Listed below are 10 films that contain zirconium together with their mean nearest-neighbour distance and density of states near the Fermi level. These values were obtained from calculations with r2SCAN performed in the unnamed plane-wave code.

| crystal | crystal structure | film | mean nearest-neighbour distance (Å) | DOS within 0.2 eV of the Fermi level (states/eV per atom) |
|---|---|---|---|---|
| Zr2Sb(100) | I4/mmm | 4.1 Å | 2.9380 | 1.276 |
| Zr2Cu(001) | I4/mmm | 16.6 Å | 2.8326 | 1.268 |
| ZrOs(110) | CsCl type | 9.3 Å | 2.7590 | 0.703 |
| ZrHfN2(010) | C2/m | 4.8 Å | 2.1047 | 0.610 |
| LuZrS2(001) | – | 11 Å, Zr at the surface | 2.6409 | 0.507 |
| ZrHf2TiN4(010) | C2/m | 6.3 Å | 2.0731 | 0.497 |
| ZrNb3C4(11-20) | R-3m | 6.4 Å | 2.1186 | 0.405 |
| YZrN2(10-10) | R-3m | 9.5 Å | 2.1938 | 0.350 |
| ZrTa2N3(10-10) | P-62m | 18.3 Å | 2.1063 | 0.330 |
| ZrB2(10-11) | P6/mmm | 12.9 Å | 2.0316 | 0.204 |

Crystals with a higher density of states near the Fermi level generally also had a larger mean nearest-neighbour distance. An exception to this tendency was ZrHfN2(010): its density of states near the Fermi level was higher than that of YZrN2(10-10) (0.610 states/eV per atom against 0.350 states/eV per atom), yet its mean nearest-neighbour distance was smaller (2.1047 Å against 2.1938 Å). Another exception involved ZrHf2TiN4(010) and ZrTa2N3(10-10). Although ZrHf2TiN4(010) had the higher density of states near the Fermi level, at 0.497 states/eV per atom against 0.330 states/eV per atom for ZrTa2N3(10-10), its mean nearest-neighbour distance of 2.0731 Å was smaller than the 2.1063 Å found for ZrTa2N3(10-10). The largest mean nearest-neighbour distance in the table was found for Zr2Sb(100) (2.9380 Å), the smallest for ZrB2(10-11) (2.0316 Å).